## Results: lattice parameter a and band gap for crystals of space group P4mm

I ran HSE06 calculations in the unnamed code for 6 crystals of space group P4mm and collected their lattice parameter a and band gap in the table below.

```
crystal	a (Å)	band gap (eV)
BaTiSe3	5.01	0.000
BaTiS3	4.78	0.386
TiPbSe3	4.89	0.734
TiPbS3	4.65	1.152
PbTiO3	3.81	3.210
BaTiO3	3.95	3.366
```

Sorting by band gap roughly reverses the order by lattice parameter a, since larger band gaps tend to come with smaller lattice parameters a. I note TiPbSe3 against BaTiS3 as an exception: the band gap is 0.734 eV vs. 0.386 eV, so the band gap of TiPbSe3 is larger, while its lattice parameter a, 4.89 Å, is larger than the 4.78 Å I get for BaTiS3. Going down the group in the series BaTiO3 3.366 eV, BaTiS3 0.386 eV, BaTiSe3 0.000 eV, the band gap falls at every step.